We calculate the density and mean nearest-neighbour distance of 17 crystals that contain fluorine. We use CHGNet 0.3.0 and run the calculations in the chgnet package. The table below shows the results. The mean atomic mass is not a calculated result. It follows from the formula alone.

```
crystal            mean atomic mass (u)  density (g/cm³)  mean nearest-neighbour distance (Å)
SrMgF4 (Cmc2_1)                      31              3.7                                 2.07
InF3 (R-3c)                          43              4.7                                 2.11
K2MgCrF6 (I4/mmm)                    27              3.1                                 2.19
Na2NiF6 (Fm-3m)                      24              3.3                                 1.99
Cs2RbInF6 (Fm-3m)                    58              4.3                                 2.43
Cs2NaInF6 (Fm-3m)                    52              4.6                                 2.37
MgCd3F8 (Pm-3m)                      43              5.4                                 2.28
Ni2PF (R-3m)                         42              6.3                                 2.27
AlF3 (R-3c)                          21              3.0                                 1.82
Li2MnF6 (P-31c)                      20              3.1                                 1.90
KNaNiF4 (I4mm)                       28              3.2                                 2.14
SrMnF4 (I4/mcm)                      36              4.0                                 2.16
NbO2F (P4/mmm)                       36              3.8                                 1.99
CaPdF4 (I4/mcm)                      37              4.4                                 2.08
MnInF4 (P-43m)                       41              3.6                                 2.06
Li2MnF6 (P-3m1)                      20              3.1                                 1.89
TiF3 (ReO3 type)                     26              2.8                                 1.97
```

The mean nearest-neighbour distance of Cs2RbInF6 is 2.43 Å. This is the largest value here. The smallest value belongs to AlF3, at 1.82 Å. As a rule, a larger mean nearest-neighbour distance comes with a higher mean atomic mass. The rule is a tendency, not a law. An exception is K2MgCrF6 against MnInF4: K2MgCrF6 has the larger mean nearest-neighbour distance of the two (2.19 Å against 2.06 Å), yet its mean atomic mass of 27 u is lower than that of MnInF4 (41 u). These calculations do not show whether all of these crystals can be made. Some of them exist only on paper.